# Computed values of effective hole mass, maximum zone-centre phonon frequency without LO shift and effective electron mass for crystals that contain oxygen

Calculations with PBEsol+U in the unnamed plane-wave code gave the effective hole mass, maximum zone-centre phonon frequency without LO shift and effective electron mass of 6 crystals that contain oxygen, which are collected in this table.

```
crystal    structure  hole mass (mₑ)  max. phonon at Γ, no LO shift (cm⁻¹)  electron mass (mₑ)
TiSiO4          Cmmm           1.687                                850.44                 0.9
LiScO2      P6_3/mmc           1.130                                915.48                 0.6
LiScO2          R-3m           1.129                                800.04                 0.6
ScAuO2          R-3m           0.341                                661.55                 0.4
HfTiPb2O6       P4mm           0.524                                771.13                 0.3
AlInCdO4         R3m           2.585                                667.44                 0.2
```

Crystals with a higher maximum zone-centre phonon frequency without LO shift mostly had a larger effective electron mass as well. LiScO2 (P6_3/mmc) and TiSiO4 went against this. With a maximum zone-centre phonon frequency without LO shift of 915.48 cm⁻¹, LiScO2 (P6_3/mmc) exceeded TiSiO4, at 850.44 cm⁻¹, yet the effective electron mass of LiScO2 (P6_3/mmc) was 0.6 mₑ and thus smaller than the 0.9 mₑ of TiSiO4. No crystal in the table had an effective electron mass above that of TiSiO4, which was 0.9 mₑ, or below that of AlInCdO4, which was 0.2 mₑ.